This table covers 7 crystals of the CdI2 type. For each, it gives the minimum optical phonon frequency, maximum zone-centre phonon frequency without LO shift and lattice parameter a. We calculated them with r2SCAN+D3(BJ) in VASP.

\begin{tabular}{lrrr}
\hline
crystal & min. optical phonon at Γ (cm⁻¹) & max. phonon at Γ, no LO shift (cm⁻¹) & a (Å) \\
\hline
SnTe2 & 104.88 & 156.39 & 4.28 \\
PtTe2 & 105.86 & 171.05 & 4.04 \\
HfTe2 & 93.17 & 182.17 & 3.97 \\
ZrTe2 & 104.03 & 217.72 & 3.98 \\
NiSe2 & 132.13 & 274.60 & 3.54 \\
TiTe2 & 103.49 & 275.45 & 3.78 \\
SiTe2 & 83.22 & 333.38 & 3.78 \\
\hline
\end{tabular}

In this table, the lattice parameter a of SnTe2 is the largest, at 4.28 Å. That of NiSe2 is the smallest, at 3.54 Å. In most cases, a higher maximum zone-centre phonon frequency without LO shift comes with a smaller lattice parameter a. An exception is SiTe2. Its maximum zone-centre phonon frequency without LO shift of 333.38 cm⁻¹ is higher than the 274.60 cm⁻¹ of NiSe2. Its lattice parameter a of 3.78 Å is larger than the 3.54 Å of NiSe2. Along TiTe2 3.78 Å, ZrTe2 3.98 Å, HfTe2 3.97 Å, only one element is replaced, each time by the next one down its group. The lattice parameter a changes direction along the way.